Using CP2K, the shear moduli of the 19 crystals of space group R-3m collected in this table were computed with LDA. The mean atomic mass is not a calculated result but follows directly from the chemical formula.

```
crystal      shear modulus (GPa)  mean atomic mass (u)
SiSn                        29.1                 73.40
ZnSiN2                     130.5                 30.37
MgZnO2                      89.7                 30.42
CoNiGe4                     46.4                 68.02
As                          47.0                 74.92
InAlN2                     139.7                 42.45
La2Se3                      10.2                102.95
Ca3ZnO4                     59.5                 31.20
Al3GaH12                    32.6                 10.17
GeSb2Te2Se2                 32.8                104.18
As2Te2S                     26.6                 87.42
CdSnAs2                     31.7                 95.24
ScAlN2                     168.0                 24.99
In2GeTe4                    15.4                116.10
Si3C                        52.0                 24.07
As3P                        45.5                 63.93
AsP3                        53.0                 41.96
Pb2SeS                      35.9                131.36
CdPbSe2                     28.5                119.39
```

Moving to entries with a higher shear modulus, one usually finds that the mean atomic mass is lower. One deviation concerns InAlN2 and Al3GaH12, where the shear modulus is higher for InAlN2 (139.7 GPa, compared with 32.6 GPa for Al3GaH12) but the mean atomic mass of InAlN2 (42.45 u) is higher than that of Al3GaH12 (10.17 u). The crystals Al3GaH12 and GeSb2Te2Se2 have almost the same shear modulus, 32.6 GPa and 32.8 GPa, but clearly different values of mean atomic mass, 10.17 u and 104.18 u.